Table of substitution energy and gap between filled and empty levels for nitrogen-doped crystals

The following data cover 8 nitrogen-doped crystals. For each, the table gives the substitution energy and gap between filled and empty levels, calculated with PBEsol in SIESTA 5.4.2.

| crystal | crystal structure | defect | substitution energy (eV) | gap between filled and empty levels (eV) |
|---|---|---|---|---|
| Ca3PbO | Pm-3m | N-doped, cell of 35 atoms | 3.33 | 0.00 |
| HfC | P6_3mc | N-doped, cell of 32 atoms | -3.00 | 0.00 |
| SiC | wurtzite | N-doped, cell of 36 atoms | -0.16 | 0.00 |
| WPbO4 | I4_1/a | N-doped, cell of 24 atoms | 4.60 | 0.00 |
| BiSbO4 | Cmmm | N-doped, cell of 24 atoms | 3.87 | 0.00 |
| BaTi2PbO6 | I4mm | N-doped, cell of 40 atoms | 4.78 | 0.31 |
| Li3AsO4 | Pmn2_1 | N-doped, cell of 32 atoms | 4.94 | 0.47 |
| Ta2O5 | C2/m | N-doped, cell of 28 atoms | 4.62 | 0.94 |

The substitution energy ranges from -3.00 eV for N-doped HfC to 4.94 eV for N-doped Li3AsO4. Broadly, the gap between filled and empty levels follows the substitution energy: a higher substitution energy mostly goes with a larger gap between filled and empty levels. N-doped BaTi2PbO6 and N-doped Ta2O5 show an exception. The substitution energy is higher for N-doped BaTi2PbO6 (4.78 eV, against 4.62 eV for N-doped Ta2O5), yet the gap between filled and empty levels of N-doped BaTi2PbO6 is smaller: 0.31 eV against 0.94 eV. A similar substitution energy does not guarantee a similar gap between filled and empty levels. For N-doped WPbO4 and N-doped Ta2O5 the substitution energy is 4.60 eV and 4.62 eV, while the gap between filled and empty levels is 0.00 eV and 0.94 eV. The defects are neutral, and their energies are for atoms exchanged with the pure elements.